We calculated the minimum direct gap and in-plane Young's modulus of 6 sheets that contain titanium with PBEsol, using VASP, and the results are collected in the table.

| crystal | minimum direct gap (eV) | in-plane Young's modulus (N/m) |
|---|---|---|
| TiSe2 | 0.7 | 62 |
| TiS2 | 1.0 | 81 |
| TiS3 | 0.2 | 92 |
| PbTiO3 | 3.1 | 93 |
| MgTiO3 | 3.5 | 104 |
| TiGeO3 | 2.0 | 116 |

The minimum direct gap and the in-plane Young's modulus tend to move together. A larger minimum direct gap usually comes with a higher in-plane Young's modulus, but not in every case. The tendency does not always hold. For TiSe2 the minimum direct gap is 0.7 eV, for TiS3 it is 0.2 eV. The in-plane Young's modulus of TiSe2 is 62 N/m, which is lower than the 92 N/m of TiS3. The 3 crystals that contain oxygen have a mean in-plane Young's modulus of 104 N/m, the others one of 78 N/m.